**Worked example: density of states near the Fermi level, distance to the site's neighbours and substitution energy of point defects in crystals that contain tellurium**

This exercise uses 10 point defects in crystals that contain tellurium. Their density of states near the Fermi level, distance to the site's neighbours and substitution energy come from calculations with rev-vdW-DF2 in CP2K.

```
crystal     crystal structure                                                                defect  DOS within 0.4 eV of the Fermi level (states/eV per atom)  mean distance to neighbours (Å)  substitution energy (eV)
TaWTe4                  P-6m2                                            Sb-doped, cell of 24 atoms                                                       0.62                            2.968                     1.840
HfTe2               CdI2 type                                            Se-doped, cell of 27 atoms                                                       0.25                            2.685                    -0.737
HfSnTe2S2                P3m1  Ga-doped, −0.5% biaxial strain in the (0001) plane, cell of 24 atoms                                                       0.31                            2.692                    -0.671
Hf2TeSe3                 P3m1                                             S-doped, cell of 24 atoms                                                       0.36                            2.581                    -0.464
PtTeS                   P-3m1                                            Bi-doped, cell of 24 atoms                                                       0.45                            2.812                     0.219
TiTe2               CdI2 type                                            Ga-doped, cell of 27 atoms                                                       0.54                            2.859                     2.311
HfTaTe4                 P-3m1                                            Bi-doped, cell of 24 atoms                                                       0.49                            3.041                     3.456
TiPtTe2Se2                 Pm                                             S-doped, cell of 24 atoms                                                       0.33                            2.433                    -0.458
Ge2Sb2Te5               P-3m1                                             Y-doped, cell of 36 atoms                                                       0.22                            3.083                    -3.147
TaTeSe                  P-6m2                                            Bi-doped, cell of 24 atoms                                                       0.67                            3.075                     2.264
```

The density of states near the Fermi level and the substitution energy mostly rise together. A crystal with a higher density of states near the Fermi level usually has a higher substitution energy. Not every pair follows the trend. Take Sb-doped TaWTe4 and Bi-doped HfTaTe4, with a density of states near the Fermi level of 0.62 states/eV per atom and 0.49 states/eV per atom. The substitution energy values are 1.840 eV and 3.456 eV. So the substitution energy of Sb-doped TaWTe4 is lower, against the trend.

The energies below are for neutral defects, with atoms exchanged with the pure elements.